All values of electron affinity, minimum direct gap and ionisation energy in this table come from PBEsol calculations performed with SIESTA on 6 films with (110) faces. Structural relaxation had been carried out separately with HSE06, prior to the calculations reported here.

| crystal | crystal structure | film | electron affinity (eV) | minimum direct gap (eV) | ionisation energy (eV) |
|---|---|---|---|---|---|
| AlWO4(110) | C2/m | 9.7 Å | 4.32 | 1.004 | 5.32 |
| Cu2SiS3(110) | Cmc2_1 | 5.4 Å | 4.31 | 1.412 | 5.47 |
| HfCu2Se3(110) | C2/m | 7.5 Å | 4.05 | 1.296 | 5.35 |
| MgZnSe2(110) | I-42d | 6.2 Å | 3.40 | 2.530 | 5.93 |
| Mg3BN3(110) | P4/mmm | 4.4 Å | 3.04 | 1.463 | 4.14 |
| ZnCN2(110) | I-42d | 15.5 Å | 2.71 | 3.594 | 6.03 |

With 4.32 eV, AlWO4(110) shows the largest electron affinity in the table, while the smallest electron affinity, 2.71 eV, belongs to ZnCN2(110). There is a general tendency for the minimum direct gap to be smaller where the electron affinity is larger. Compared with HfCu2Se3(110), Cu2SiS3(110) has a larger electron affinity (4.31 eV vs. 4.05 eV) and still a larger minimum direct gap (1.412 eV vs. 1.296 eV), contrary to the trend.